**Cerium-doped crystals compared by change in volume per atom and distance to the site's neighbours**

The table lists the change in volume per atom and distance to the site's neighbours of 13 cerium-doped crystals, calculated with PBEsol in the unnamed plane-wave code.

```
crystal	crystal structure	defect	change in volume (%)	mean distance to neighbours (Å)
SrTiO3	cubic perovskite	Ce-doped, cell of 40 atoms	5.279	2.115
TiO2	P4_2/mnm	Ce-doped, cell of 24 atoms	7.894	2.199
TiN	rock salt	Ce-doped, cell of 32 atoms	4.495	2.255
Al2O3	Pbcn	Ce-doped, cell of 40 atoms	5.233	2.286
MoN	P6_3/mmc	Ce-doped, cell of 32 atoms	2.928	2.339
Y2O3	Ia-3	Ce-doped, cell of 40 atoms	0.909	2.345
HfN	rock salt	Ce-doped, cell of 32 atoms	2.086	2.362
CaF2	fluorite	Ce-doped, cell of 24 atoms	3.774	2.443
BaTiO3	Amm2	Ce-doped, cell of 30 atoms	-2.546	2.721
Mo	bcc	Ce-doped, cell of 32 atoms	1.069	2.724
WSi2	I4/mmm	Ce-doped, cell of 27 atoms	4.824	2.745
W	bcc	Ce-doped, cell of 32 atoms	1.079	2.756
Nb	bcc	Ce-doped, cell of 32 atoms	0.682	2.865
```

Ce-doped TiO2 has the largest change in volume per atom in the table, 7.894 %, and Ce-doped BaTiO3 the smallest, -2.546 %. Crystals with a larger distance to the site's neighbours mostly have a smaller change in volume per atom.

Compare Ce-doped WSi2 with Ce-doped Y2O3: Ce-doped WSi2 has the larger distance to the site's neighbours (2.745 Å versus 2.345 Å) but the larger change in volume per atom (4.824 % versus 0.909 %). Ce-doped BaTiO3 and Ce-doped WSi2 have nearly the same distance to the site's neighbours (2.721 Å and 2.745 Å) but clearly different changes in volume per atom (-2.546 % and 4.824 %).